The density of states near the Fermi level and Fermi velocity given here for 6 crystals that contain platinum were obtained by calculation, using LDA (VWN) as implemented in FLEUR. The crystal structures had been relaxed with LDA before these calculations were made. Please keep in mind that the mean atomic mass follows from the formula alone and did not come out of the calculations.

```
crystal     structure  DOS within 0.2 eV of the Fermi level (states/eV per atom)  mean atomic mass (u)  mean Fermi velocity (×10⁵ m/s)
NiPtSi2          P4mm                                                       0.25                    77                             5.8
PtGeAs   half-Heusler                                                       0.45                   114                             7.8
Au2PdPt         P-6m2                                                       0.55                   174                             6.3
CdNiPt2          C2/m                                                       0.95                   140                             3.4
NiAu2Pt         P-6m2                                                       0.98                   162                             3.5
Au2PtIr         P-6m2                                                       1.24                   195                             3.1
```

Of all crystals in the table, PtGeAs has the highest Fermi velocity (7.8 ×10⁵ m/s) and Au2PtIr the lowest (3.1 ×10⁵ m/s). Looking at the density of states near the Fermi level and the Fermi velocity side by side, one tends to fall as the other rises. Compare PtGeAs with NiPtSi2. Although PtGeAs has the higher density of states near the Fermi level (0.45 states/eV per atom, against 0.25 states/eV per atom for NiPtSi2), its Fermi velocity of 7.8 ×10⁵ m/s is higher than the 5.8 ×10⁵ m/s of NiPtSi2.